## Crystals of three elements: calculated Young's modulus, Fermi velocity and longitudinal speed of sound

For this exercise we take 13 crystals of three elements and tabulate their Young's modulus, Fermi velocity and longitudinal speed of sound, values that were calculated with PBEsol using VASP 6.6.1.

| crystal | structure | Young's modulus (GPa) | mean Fermi velocity (×10⁵ m/s) | longitudinal speed of sound (km/s) |
|---|---|---|---|---|
| AlCuRh2 | Pmm2 | 236.69 | 4.486 | 5.957 |
| AlInPt | half-Heusler | 80.43 | 10.875 | 4.115 |
| LuTlCu2 | Heusler | 105.21 | 8.050 | 3.526 |
| NbMoN | P3m1 | 277.64 | 5.497 | 6.739 |
| AlCuIr | Pmmm | 163.89 | 7.911 | 4.975 |
| NbRhIr2 | P4/mmm | 504.76 | 6.100 | 5.996 |
| Al2SbAs | P-4m2 | 84.53 | 9.350 | 5.148 |
| TiWGe | I4mm | 264.44 | 3.445 | 5.504 |
| InNi2Cu | P4/mmm | 185.30 | 4.362 | 5.186 |
| TaNbAg2 | P4/mmm | 110.47 | 4.938 | 4.313 |
| ZnAlCo | half-Heusler | 93.19 | 5.614 | 5.345 |
| InCuPt | half-Heusler | 41.06 | 9.574 | 3.582 |
| V2GaC | R-3m | 247.44 | 3.220 | 6.923 |

Of all the crystals in the table, AlInPt has the highest Fermi velocity, 10.875 ×10⁵ m/s, and V2GaC the lowest, 3.220 ×10⁵ m/s. If we order the crystals by Fermi velocity, the Young's modulus mostly decreases along the list, so a higher Fermi velocity tends to come with a lower Young's modulus. One exception is NbRhIr2 compared with InNi2Cu. Its Fermi velocity of 6.100 ×10⁵ m/s exceeds the 4.362 ×10⁵ m/s of InNi2Cu, while its Young's modulus of 504.76 GPa is higher than the 185.30 GPa of InNi2Cu. If we split the table, the 3 crystals that contain indium come to a mean Fermi velocity of 8.270 ×10⁵ m/s, and the remaining ones to 5.861 ×10⁵ m/s.